**The density and lattice parameter a of crystals of space group Pm-3m that contain gold**

For 7 crystals of space group Pm-3m that contain gold, the table gives the density and lattice parameter a. The values come from calculations with PBE, carried out in VASP.

| crystal | density (g/cm³) | a (Å) |
|---|---|---|
| Ca4Au | 3.03 | 5.805 |
| Na3AuBi | 4.82 | 5.470 |
| Ba2Au3 | 6.70 | 5.985 |
| HfAu3Sb | 10.66 | 5.178 |
| Cu2Au3 | 11.24 | 4.734 |
| Au3PtSn | 11.41 | 5.087 |
| AgAu3P | 11.50 | 4.736 |

Crystals with a larger lattice parameter a tend to have a lower density. The tendency does not hold for Ba2Au3 and Ca4Au. Although the lattice parameter a is larger for Ba2Au3, at 5.985 Å compared with 5.805 Å, its density of 6.70 g/cm³ is higher than the 3.03 g/cm³ of Ca4Au.